**Results for films with (010) faces: surface energy and mean nearest-neighbour distance**

The following table lists 13 films with (010) faces together with their surface energy and mean nearest-neighbour distance, values that were obtained from MACE-MPA-0+D3(BJ) calculations carried out in MACE 0.3.16.

```
crystal         crystal structure    film  surface energy (J/m²)  mean nearest-neighbour distance (Å)
ScAlN2(010)                  C2/m   7.6 Å                  3.049                                 2.03
Ga3In2As5(010)                 Cm   4.1 Å                  0.658                                 2.47
ZnSiN2(010)                Pna2_1   9.5 Å                  2.544                                 1.78
Al2GaN3(010)                 Imm2   9.4 Å                  2.585                                 1.86
InSe(010)                    Pnnm  16.6 Å                  0.644                                 2.70
K3Na2Cl5(010)                Immm   9.1 Å                  0.244                                 2.94
Ag2O3(010)                   Fdd2   6.4 Å                  1.072                                 2.02
TiSiN2O(010)                   Cc   8.7 Å                  1.547                                 1.69
BaS2(010)                    C2/c   4.8 Å                  0.569                                 2.42
SrCa3O4(010)                 C2/m   5.2 Å                  1.746                                 2.34
Al2In2PN3(010)                 Cm   7.0 Å                  1.319                                 1.97
Ga3SbP2(010)                 Imm2  18.2 Å                  1.007                                 2.39
TaAlN2O(010)                   Cc   6.1 Å                  1.614                                 1.79
```

The mean nearest-neighbour distance and the surface energy tend to run in opposite directions here: a larger mean nearest-neighbour distance usually goes together with a lower surface energy. An exception can be seen in ScAlN2(010) compared with TiSiN2O(010), since ScAlN2(010) has a larger mean nearest-neighbour distance (2.03 Å as opposed to 1.69 Å) but a higher surface energy (3.049 J/m² as opposed to 1.547 J/m²). Likewise, SrCa3O4(010) has a larger mean nearest-neighbour distance than Al2In2PN3(010), with 2.34 Å as opposed to 1.97 Å, but its surface energy is higher: 1.746 J/m² for SrCa3O4(010) and 1.319 J/m² for Al2In2PN3(010). ScAlN2(010) and Ag2O3(010) have nearly the same mean nearest-neighbour distance, 2.03 Å and 2.02 Å, yet their values of surface energy differ clearly, at 3.049 J/m² and 1.072 J/m². The highest surface energy in the table is found for ScAlN2(010), namely 3.049 J/m², and the lowest for K3Na2Cl5(010), namely 0.244 J/m². The mean surface energy is 2.110 J/m² among the 6 crystals that contain nitrogen and 0.849 J/m² among those that do not.